For 12 crystals that contain fluorine, the table gives the band gaps. These values come from calculations with HSE06@PBE, carried out in GPAW. The structures used here were not relaxed with the same method. They had been relaxed earlier with PBEsol. The mean atomic mass comes straight from the formula and is not an outcome of the calculations.

```
crystal                    mean atomic mass (u)  band gap (eV)
MgPdF6 (R-3)                               30.6          4.194
Cs4IClF2 (P4/m)                            91.5          4.213
GeF2 (P4_12_12)                            36.9          5.039
CsP4F13 (I-4)                              28.0          6.187
MgZn3F8 (Immm)                             31.0          6.614
RbLiMgF4 (P4/mmm)                          27.5          7.768
LiNbF6 (R-3)                               26.7          8.101
NaMgF3 (cubic perovskite)                  20.9          8.264
LiMgF3 (Cmcm)                              17.6          9.577
NaLi2F3 (P-3m1)                            15.6          9.670
NaBF4 (Cmcm)                               18.3         10.336
LiBF4 (P-43m)                              15.6         10.909
```

As a rule, though not a strict one, the crystals with a higher mean atomic mass are those with a smaller band gap. One exception is GeF2 compared with MgPdF6. Although the mean atomic mass of GeF2 is higher, at 36.9 u against 30.6 u, its band gap of 5.039 eV is larger than the 4.194 eV of MgPdF6. The 5 crystals that contain lithium have a mean band gap of 9.205 eV, the others one of 6.407 eV.